# Density of states near the Fermi level and mean nearest-neighbour distance of films with (100) faces that contain platinum

The following table contains calculated values of the density of states near the Fermi level and mean nearest-neighbour distance for 12 films with (100) faces that contain platinum. The calculations were carried out in VASP 6.6.1 with PBEsol.

| crystal | crystal structure | film | DOS within 0.2 eV of the Fermi level (states/eV per atom) | mean nearest-neighbour distance (Å) |
|---|---|---|---|---|
| TaPt4Si2Ge(100) | – | 7 Å, Ta at the surface | 0.43 | 2.4451 |
| Pt3Si2Ge(100) | – | 8 Å, Ge at the surface | 0.44 | 2.4306 |
| Hf2PtSi3(100) | – | 10 Å, Pt at the surface | 0.45 | 2.5076 |
| ZrPtSi2(100) | Pmn2_1 | 4.1 Å | 0.46 | 2.4999 |
| PdPtGe2(100) | Pmn2_1 | 5.5 Å | 0.51 | 2.4586 |
| NiPt2Te3(100) | – | 8 Å, Te at the surface | 0.53 | 2.5081 |
| TaPt3(100) | Pmmn | 9.1 Å | 0.59 | 2.6791 |
| CuPt(100) | C2/m | 10.6 Å | 0.86 | 2.5539 |
| HfNi2Pt2W(100) | – | 8 Å, Pt at the surface | 0.88 | 2.5582 |
| Hf4CdPt(100) | C2/m | 16.9 Å | 1.09 | 2.8679 |
| PtRu3(100) | Imm2 | 8.1 Å | 1.49 | 2.5774 |
| PtRu(100) | Pmn2_1 | 5.4 Å | 1.55 | 2.5360 |

PtRu(100) is found to have the highest density of states near the Fermi level in the table (1.55 states/eV per atom), while TaPt4Si2Ge(100) has the lowest (0.43 states/eV per atom). For most entries, a higher density of states near the Fermi level is accompanied by a larger mean nearest-neighbour distance. PtRu(100) and TaPt3(100) run against this tendency. Although PtRu(100) has the higher density of states near the Fermi level (1.55 states/eV per atom, compared with 0.59 states/eV per atom for TaPt3(100)), its mean nearest-neighbour distance of 2.5360 Å is smaller than the 2.6791 Å of TaPt3(100). PdPtGe2(100) and Hf2PtSi3(100) constitute a further counterexample. The higher density of states near the Fermi level is obtained for PdPtGe2(100), at 0.51 states/eV per atom compared with 0.45 states/eV per atom for Hf2PtSi3(100). Nevertheless, the mean nearest-neighbour distance of PdPtGe2(100) (2.4586 Å) is smaller than the 2.5076 Å calculated for Hf2PtSi3(100). A mean density of states near the Fermi level of 0.45 states/eV per atom is found for the 4 crystals that contain silicon, compared with 0.94 states/eV per atom for the rest.